The table below lists the maximum zone-centre phonon frequency without LO shift, elastic constant C33 and shear modulus of 12 crystals of space group I-4m2 that contain antimony, all calculated with PBEsol in Quantum ESPRESSO 7.5.

\begin{tabular}{lrrr}
\hline
crystal & max. phonon at Γ, no LO shift (cm⁻¹) & C33 (GPa) & shear modulus (GPa) \\
\hline
Al2BSb2As & 518.45 & 122.78 & 40.7 \\
Al2GaSbP2 & 413.49 & 110.71 & 39.6 \\
Al2GaSbAs2 & 365.97 & 98.13 & 35.8 \\
Al3SbAs2 & 365.67 & 95.90 & 35.2 \\
AlGa2SbAs2 & 355.60 & 95.69 & 37.0 \\
AlGa2Sb2P & 351.91 & 95.42 & 34.5 \\
Ga3SbAs2 & 249.64 & 95.32 & 37.0 \\
Ga2InSbAs2 & 238.77 & 88.76 & 32.1 \\
Al2InSbAs2 & 351.60 & 87.87 & 31.4 \\
Al3Sb2As & 349.83 & 87.26 & 31.7 \\
AlIn2SbP2 & 379.28 & 83.05 & 28.8 \\
AlIn4Sb5 & 300.01 & 62.92 & 21.9 \\
\hline
\end{tabular}

Of the crystals listed, Al2BSb2As has the highest shear modulus, 40.7 GPa, and AlIn4Sb5 the lowest, 21.9 GPa. On the whole, the elastic constant C33 is higher where the shear modulus is higher. The trend does not hold for Ga3SbAs2 and Al3SbAs2. With 37.0 GPa, Ga3SbAs2 has the higher shear modulus (against 35.2 GPa for Al3SbAs2), but its elastic constant C33 is lower: 95.32 GPa against 95.90 GPa. The 4 crystals that contain indium have a mean shear modulus of 28.6 GPa, compared with 36.4 GPa for the rest.